Each row holds one of 14 crystals of space group R3. The columns give elastic constant C11 and minimum optical phonon frequency. The values come from calculations with PBE in VASP 6.6.1.

\begin{tabular}{lrr}
\hline
crystal & C11 (GPa) & min. optical phonon at Γ (cm⁻¹) \\
\hline
ScAl5N6 & 327.8 & 183.24 \\
Co3IrSi4 & 348.1 & 134.90 \\
Si3Ge3N8 & 410.7 & 172.08 \\
Ag6MoSiO8 & 52.9 & 41.59 \\
Fe2SnPbO6 & 219.5 & 87.52 \\
LaGa2BiO6 & 252.5 & 90.54 \\
ScIn3O6 & 265.4 & 125.85 \\
Fe3RuSi4 & 383.4 & 185.44 \\
ZnCdSn2O6 & 247.7 & 99.00 \\
Cd2GeSnO6 & 296.6 & 78.62 \\
MgZnSn2O6 & 268.3 & 113.96 \\
AlGa2InO6 & 341.6 & 142.48 \\
Mg2HfGeO6 & 284.2 & 179.18 \\
Lu2AlGaO6 & 319.5 & 123.84 \\
\hline
\end{tabular}

The elastic constant C11 ranges from 52.9 GPa for Ag6MoSiO8 to 410.7 GPa for Si3Ge3N8. Crystals with a higher minimum optical phonon frequency mostly have a higher elastic constant C11 as well. The rule has exceptions. One exception is ScIn3O6. Its minimum optical phonon frequency of 125.85 cm⁻¹ exceeds the 78.62 cm⁻¹ of Cd2GeSnO6. Its elastic constant C11, 265.4 GPa, is nevertheless lower than the 296.6 GPa of Cd2GeSnO6. Mg2HfGeO6 and Co3IrSi4 likewise run against the tendency. The minimum optical phonon frequency of Mg2HfGeO6, 179.18 cm⁻¹, is higher than that of Co3IrSi4, 134.90 cm⁻¹. The elastic constant C11 of Mg2HfGeO6, 284.2 GPa, is still lower than that of Co3IrSi4, 348.1 GPa. Split the table by whether the crystals contain oxygen. The 10 that do have a mean elastic constant C11 of 254.8 GPa. The others have a mean of 367.5 GPa.